### Results for point defects in crystals that contain germanium: maximum shift of a host atom, defect formation energy and outward shift of the neighbours

Below you will find maximum shift of a host atom, defect formation energy and outward shift of the neighbours of 8 point defects in crystals that contain germanium. The numbers come from SevenNet-0 calculations run in SevenNet 0.13.0.

```
crystal     crystal structure                                               defect  max. shift of a host atom (Å)  defect formation energy (eV)  mean outward shift of neighbours (Å)
SiGe4SnN8                C2/m    Si-on-Ge antisite (6-fold site), cell of 28 atoms                          0.082                         −1.98                                  −0.1
SiGePbC                   R3m                          C vacancy, cell of 27 atoms                          0.216                         −1.91                                  −0.2
Pt4Si3Ge               Pmc2_1                  Si-on-Ge antisite, cell of 32 atoms                          0.134                         −0.31                                  −0.1
Sr2Ni2SiGe               Pmm2                         Ge vacancy, cell of 23 atoms                          0.266                          2.00                                   0.3
Si5Ge                    Imm2          Si vacancy (next to 4 Si), cell of 29 atoms                          0.262                          2.25                                  −0.2
HfGe2N4                   R3m    Ge-on-Hf antisite (6-fold site), cell of 28 atoms                          0.117                          3.86                                  −0.1
Si5GeN8                    Pm            N vacancy (site 3 of 8), cell of 27 atoms                          0.382                          4.05                                  −0.1
Si2GeSnO8                Cmm2  O vacancy (next to 1 Ge and 2 Si), cell of 23 atoms                          0.482                          4.23                                   0.1
```

The highest defect formation energy in the table belongs to the O vacancy in Si2GeSnO8, at 4.23 eV, and the lowest to the Si-on-Ge antisite in SiGe4SnN8, at −1.98 eV. Sorting by defect formation energy mostly sorts by maximum shift of a host atom as well: crystals with a higher defect formation energy generally show a larger maximum shift of a host atom. The trend breaks for the Ge-on-Hf antisite in HfGe2N4 and the C vacancy in SiGePbC. With 3.86 eV against −1.91 eV, the defect formation energy of the Ge-on-Hf antisite in HfGe2N4 is higher, while its maximum shift of a host atom of 0.117 Å is smaller than the 0.216 Å of the C vacancy in SiGePbC. We treat the defects as neutral and take the pure elements as the source and sink for exchanged atoms.